Below are 12 crystals of space group C2/m with their Young's modulus, longitudinal speed of sound, maximum zone-centre phonon frequency without LO shift and formation energy, all computed at the SevenNet-0 level using SevenNet.

| crystal | Young's modulus (GPa) | longitudinal speed of sound (km/s) | max. phonon at Γ, no LO shift (cm⁻¹) | formation energy (eV/atom) |
|---|---|---|---|---|
| Ti3CrN4 | 269.6 | 8.2 | 545.2 | -1.43 |
| YSc4InN6 | 242.1 | 7.7 | 621.2 | -1.55 |
| Sc6InBiN8 | 261.7 | 7.5 | 563.4 | -1.32 |
| Si2GePbO8 | 260.0 | 7.5 | 833.9 | -1.80 |
| Ca2YRuO6 | 138.3 | 6.7 | 696.6 | -2.45 |
| Mg2TaN3 | 211.2 | 6.4 | 628.6 | -1.15 |
| Sc2Sn2O7 | 99.1 | 6.0 | 914.3 | -2.43 |
| Ti3Al2Ga | 72.9 | 5.7 | 284.3 | -0.49 |
| KSrFe4As4 | 67.3 | 4.0 | 272.1 | -0.45 |
| TaCd2N3 | 67.3 | 3.9 | 574.4 | -0.17 |
| In2Co3Bi2 | 80.6 | 3.6 | 191.1 | 0.07 |
| Ba2SrCaAg4Bi4 | 35.0 | 2.6 | 121.5 | -0.64 |

Of all entries, Ti3CrN4 has the highest longitudinal speed of sound, at 8.2 km/s, and Ba2SrCaAg4Bi4 the lowest, at 2.6 km/s. Broadly, a higher longitudinal speed of sound goes with a higher Young's modulus in this set. Despite a longitudinal speed of sound of 4.0 km/s, higher than the 3.6 km/s of In2Co3Bi2, KSrFe4As4 has a Young's modulus of 67.3 GPa, which is lower than the 80.6 GPa of In2Co3Bi2. Averaged over the 3 entries that contain bismuth, the longitudinal speed of sound is 4.6 km/s. For the rest it is 6.2 km/s.